## Point defects in crystals that contain indium: calculated gap between filled and empty levels and maximum atomic spin moment

Calculations were carried out with the unnamed code at the r2SCAN level for 9 point defects in crystals that contain indium. The gap between filled and empty levels and maximum atomic spin moment obtained are listed below. All structures had been relaxed previously, using PBEsol.

```
crystal,crystal structure,defect,gap between filled and empty levels (eV),max. spin moment of an atom (μB)
AlInO3,R32,"N-doped, cell of 40 atoms",1.3,0.60
Al2GaInO6,Cm,"Hg-doped, cell of 40 atoms",0.3,0.27
In2CS,P3m1,"S-on-In antisite (4-fold site), cell of 36 atoms",0.0,0.14
Y6AlInN8,C2/m,6.25% C,0.4,0.40
ScInSi2O7,C2,"Pb-doped, cell of 44 atoms",0.4,0.16
AlGa2InO6,Cm,"Co-doped, cell of 30 atoms",0.9,2.77
Al3GaIn2N6,Cm,"N vacancy (next to 3 Al and 1 Ga), cell of 35 atoms",0.0,0.06
ScIn2Cu3O6,C2/m,"N-doped, cell of 36 atoms",0.0,0.19
In2SeS2,Cc,25% Cl,0.0,0.20
```

Of all entries, Co-doped AlGa2InO6 has the largest maximum atomic spin moment and the N vacancy in Al3GaIn2N6 the smallest, with 2.77 μB and 0.06 μB respectively. A larger gap between filled and empty levels is, in most cases, accompanied by a larger maximum atomic spin moment.

Pb-doped ScInSi2O7 goes against this: its gap between filled and empty levels is larger than that of In2SeS2 with 25% Cl (0.4 eV against 0.0 eV), yet its maximum atomic spin moment is smaller (0.16 μB against 0.20 μB). Averaged over the 3 crystals that contain gallium, the maximum atomic spin moment is 1.03 μB. For the remaining crystals, the average is 0.28 μB.